**Data set of formation energy and minimum direct gap for crystals of space group Pnnm**

For 6 crystals of space group Pnnm, the table reports the formation energy and minimum direct gap. These are calculated values: GPAW was used with r2SCAN throughout. The mean atomic mass in the table is not a result of the calculations. It follows directly from the chemical formula.

<table>
<tr><th>crystal</th><th>formation energy (eV/atom)</th><th>minimum direct gap (eV)</th><th>mean atomic mass (u)</th></tr>
<tr><td>CaCl2</td><td>-2.7329</td><td>6.035</td><td>37.0</td></tr>
<tr><td>CaI2</td><td>-1.9985</td><td>3.978</td><td>98.0</td></tr>
<tr><td>CdCl2</td><td>-1.3485</td><td>3.395</td><td>61.1</td></tr>
<tr><td>MgB2C2</td><td>-0.2635</td><td>2.072</td><td>14.0</td></tr>
<tr><td>OsSb2</td><td>-0.0767</td><td>0.943</td><td>144.6</td></tr>
<tr><td>FeP2</td><td>-0.4168</td><td>0.880</td><td>39.3</td></tr>
</table>

The minimum direct gap and the formation energy tend to run in opposite directions here: a larger minimum direct gap usually comes with a lower formation energy. Not every pair follows the trend. MgB2C2, whose minimum direct gap is larger than that of FeP2 (2.072 eV versus 0.880 eV), has a formation energy of -0.2635 eV/atom, which is higher than the -0.4168 eV/atom found for FeP2. Of all crystals in the table, CaCl2 has the largest minimum direct gap (6.035 eV) and FeP2 the smallest (0.880 eV).